For 9 crystals that contain silver, the formation energy, net spin moment per atom and band gap on the k-point mesh were calculated with PBE+U in VASP 6.6.1, and the results are collected in the table. A gap below 0.1 eV counts as zero.

| crystal | structure | formation energy (eV/atom) | net moment per atom (μB) | gap on the k-point mesh (eV) |
|---|---|---|---|---|
| VCdAg2F7 | Imma | -2.281 | 0.2 | 1.29 |
| Mn2InAgO6 | C2/c | -1.557 | 0.0 | 0.65 |
| CrAgF4 | P2/c | -2.427 | 0.5 | 2.11 |
| Eu2CuAg11 | Pmc2_1 | -0.108 | 0.0 | 0.00 |
| MgVAgO4 | Pnma | -2.169 | 0.0 | 2.19 |
| Mn3Cr4AgO12 | Im-3 | -1.948 | 1.1 | 0.00 |
| Eu2Ag8As | Amm2 | -0.243 | 1.3 | 0.00 |
| Li2MnAgO3 | P4_2/mnm | -1.602 | 0.5 | 0.00 |
| FeCu2AgF7 | C2/c | -1.892 | 0.0 | 0.48 |

As a rule, a larger band gap on the k-point mesh goes with a lower formation energy, though the pattern is not strict. The trend does not hold everywhere. Compared with Mn3Cr4AgO12, Mn2InAgO6 has a larger band gap on the k-point mesh (0.65 eV against 0.00 eV), but its formation energy is higher (-1.557 eV/atom against -1.948 eV/atom). A mean band gap on the k-point mesh of 1.29 eV is found for the 3 crystals that contain fluorine, against 0.47 eV for all other entries.